## Gap between filled and empty levels and outward shift of the neighbours of point defects in crystals that contain cadmium

We worked through 10 point defects in crystals that contain cadmium in VASP, computing the gap between filled and empty levels and outward shift of the neighbours of each with PBEsol, and the results went into the table below.

```
crystal,crystal structure,defect,gap between filled and empty levels (eV),mean outward shift of neighbours (Å)
Zn3Cd3Se5S,P3m1,"S-on-Se antisite (site 2 of 5), cell of 36 atoms",0.6,-0.09
Cd6Te2Se3S,P3m1,"Se-on-Cd antisite (site 1 of 6), cell of 36 atoms",0.2,0.01
Na2CdSn,P6_3/mmc,"Na vacancy, cell of 31 atoms",0.0,-0.16
Cd2WMoO8,P2,"O vacancy (site 4 of 4), cell of 23 atoms",1.0,0.28
Cd4Se3S,P3m1,"Cd vacancy (site 3 of 4), cell of 31 atoms",0.0,-0.21
CdS,R3m,"S vacancy, −0.75% biaxial strain in the (111) plane, cell of 31 atoms",1.8,-0.31
Cd3HgS4,P3m1,"S vacancy (site 3 of 4), cell of 31 atoms",1.0,-0.33
Zn4CdSe5,R3m,"Se vacancy (site 3 of 5), cell of 29 atoms",1.0,-0.28
Cd2TeSe,P3m1,"Se-on-Te antisite, cell of 36 atoms",0.2,-0.13
MgCdTe2,P-4m2,"Cd-on-Mg antisite, cell of 32 atoms",1.3,0.02
```

For outward shift of the neighbours, the range ran from −0.33 Å for the S vacancy in Cd3HgS4 up to 0.28 Å for the O vacancy in Cd2WMoO8. Knowing the gap between filled and empty levels of a crystal in this set told us little about its outward shift of the neighbours.